# How crystals that contain selenium compare in mean nearest-neighbour distance and density of states near the Fermi level

The table below lists the mean nearest-neighbour distance and density of states near the Fermi level of 14 crystals that contain selenium, all calculated with r2SCAN+D3(BJ) in VASP 6.6.1.

```
crystal,mean nearest-neighbour distance (Å),DOS within 0.2 eV of the Fermi level (states/eV per atom)
SnTeSe (P-3m1),2.8658,0.428
ZrHfTe2Se2 (P-3m1),2.7836,0.210
PtTeSe (P6_3mc),2.6332,0.548
NaGaTeSe (P6_3mc),2.7394,0.948
GaSe (I4/mmm),2.4660,0.096
Ta2PdSe6 (C2/m),2.5251,0.134
ZrSe2 (fluorite),2.8367,0.374
NbWTeSe3 (P3m1),2.5970,0.522
CuSe (P4/nmm),2.4074,0.678
HfTaSe4 (P-3m1),2.6265,0.389
InSe (I4/mmm),2.6446,0.063
ZrTaSnSe6 (P3m1),2.6621,0.292
TaWTe2Se2 (P3m1),2.6298,0.472
Ga2TeSe2 (R-3m),2.5865,0.257
```

At the top stands NaGaTeSe, whose density of states near the Fermi level of 0.948 states/eV per atom is the highest in the table. At the other end lies InSe, at 0.063 states/eV per atom. Knowing the density of states near the Fermi level of a crystal here says little about its mean nearest-neighbour distance.